Computed distance to the site's neighbours, gap between filled and empty levels, change in volume per atom and substitution energy across germanium-doped crystals that contain silicon

We report the distance to the site's neighbours, gap between filled and empty levels, change in volume per atom and substitution energy of 15 germanium-doped crystals that contain silicon, calculated at the PBE level with VASP 6.6.1.

```json
[
  {"crystal": "MgSiO3", "crystal structure": "Imm2", "defect": "Ge-doped, cell of 30 atoms", "mean distance to neighbours (Å)": 1.90, "gap between filled and empty levels (eV)": 3.95, "change in volume (%)": 2.320, "substitution energy (eV)": 3.028},
  {"crystal": "Al2Ga2SiO8", "crystal structure": "C2/m", "defect": "Ge-doped, cell of 26 atoms", "mean distance to neighbours (Å)": 1.90, "gap between filled and empty levels (eV)": 0.00, "change in volume (%)": 1.488, "substitution energy (eV)": 2.708},
  {"crystal": "Si3N4", "crystal structure": "I-43d", "defect": "Ge-doped, cell of 28 atoms", "mean distance to neighbours (Å)": 1.86, "gap between filled and empty levels (eV)": 3.70, "change in volume (%)": 1.467, "substitution energy (eV)": 2.397},
  {"crystal": "Al2SiO5", "crystal structure": "Pnma", "defect": "Ge-doped, cell of 32 atoms", "mean distance to neighbours (Å)": 1.75, "gap between filled and empty levels (eV)": 4.45, "change in volume (%)": 1.456, "substitution energy (eV)": 3.642},
  {"crystal": "Mg4Si3SnN8", "crystal structure": "C2", "defect": "Ge-doped, cell of 32 atoms", "mean distance to neighbours (Å)": 1.90, "gap between filled and empty levels (eV)": 2.65, "change in volume (%)": 1.380, "substitution energy (eV)": 2.153},
  {"crystal": "ZrHfSi2O8", "crystal structure": "I-4m2", "defect": "Ge-doped, cell of 36 atoms", "mean distance to neighbours (Å)": 1.75, "gap between filled and empty levels (eV)": 4.64, "change in volume (%)": 1.346, "substitution energy (eV)": 3.745},
  {"crystal": "Si2N2O", "crystal structure": "Cmc2_1", "defect": "Ge-doped, cell of 30 atoms", "mean distance to neighbours (Å)": 1.82, "gap between filled and empty levels (eV)": 4.55, "change in volume (%)": 1.307, "substitution energy (eV)": 2.836},
  {"crystal": "Cu2HgSiSe4", "crystal structure": "I-4", "defect": "Ge-doped, cell of 32 atoms", "mean distance to neighbours (Å)": 2.46, "gap between filled and empty levels (eV)": 0.00, "change in volume (%)": 0.905, "substitution energy (eV)": 0.281},
  {"crystal": "CoSi", "crystal structure": "P2_13", "defect": "Ge-doped, cell of 32 atoms", "mean distance to neighbours (Å)": 2.58, "gap between filled and empty levels (eV)": 0.00, "change in volume (%)": 0.885, "substitution energy (eV)": 0.993},
  {"crystal": "SiO2", "crystal structure": "P3_121", "defect": "Ge-doped, cell of 27 atoms", "mean distance to neighbours (Å)": 1.75, "gap between filled and empty levels (eV)": 5.10, "change in volume (%)": 0.867, "substitution energy (eV)": 3.713},
  {"crystal": "Co3RhSi4", "crystal structure": "R3", "defect": "Ge-doped, cell of 32 atoms", "mean distance to neighbours (Å)": 2.64, "gap between filled and empty levels (eV)": 0.00, "change in volume (%)": 0.809, "substitution energy (eV)": 0.845},
  {"crystal": "VCoSi", "crystal structure": "half-Heusler", "defect": "Ge-doped, cell of 24 atoms", "mean distance to neighbours (Å)": 2.38, "gap between filled and empty levels (eV)": 0.56, "change in volume (%)": 0.671, "substitution energy (eV)": 0.485},
  {"crystal": "RuSi", "crystal structure": "P2_13", "defect": "Ge-doped, cell of 32 atoms", "mean distance to neighbours (Å)": 2.76, "gap between filled and empty levels (eV)": 0.24, "change in volume (%)": 0.654, "substitution energy (eV)": 0.848},
  {"crystal": "Si", "crystal structure": "diamond", "defect": "Ge-doped, cell of 54 atoms", "mean distance to neighbours (Å)": 2.41, "gap between filled and empty levels (eV)": 0.61, "change in volume (%)": 0.240, "substitution energy (eV)": 0.078},
  {"crystal": "HfSiSn2O8", "crystal structure": "C2/m", "defect": "Ge-doped, cell of 36 atoms", "mean distance to neighbours (Å)": 1.95, "gap between filled and empty levels (eV)": 2.13, "change in volume (%)": -2.074, "substitution energy (eV)": 0.127}
]
```

Crystals with a larger distance to the site's neighbours tend to have a smaller gap between filled and empty levels. For Ge-doped Si and Ge-doped Al2Ga2SiO8 the pattern is reversed: Ge-doped Si leads in distance to the site's neighbours (2.41 Å against 1.90 Å), yet its gap between filled and empty levels is larger (0.61 eV against 0.00 eV). The 7 crystals that contain oxygen have a mean gap between filled and empty levels of 3.55 eV, compared with 0.97 eV for the rest.

Defect energies are for neutral defects, with atoms exchanged with the pure elements.